# Table of work function and density of states near the Fermi level for films with (311) faces

Calculated values of work function and density of states near the Fermi level for 7 films with (311) faces follow. All runs used HSE06 in the unnamed plane-wave code. Structure relaxation was done separately, with r2SCAN.

```
crystal     crystal structure    film  work function (eV)  DOS within 0.2 eV of the Fermi level (states/eV per atom)
Fe3Pt(311)         Cu3Au type   5.5 Å               4.169                                                       0.27
GaFe3(311)         Cu3Au type   4.3 Å               4.487                                                       0.27
Al2Pt(311)       antifluorite  14.2 Å               4.346                                                       0.36
Ni3Ge(311)         Cu3Au type   5.3 Å               4.506                                                       0.38
Ni3Si(311)         Cu3Au type   7.3 Å               4.658                                                       0.48
InPt3(311)         Cu3Au type   6.0 Å               4.893                                                       0.48
VIr3(311)          Cu3Au type   5.7 Å               4.728                                                       0.78
```

The work function tends to be larger where the density of states near the Fermi level is higher. Al2Pt(311) runs against this: its density of states near the Fermi level is higher than that of GaFe3(311) (0.36 states/eV per atom against 0.27 states/eV per atom), but its work function is smaller (4.346 eV against 4.487 eV).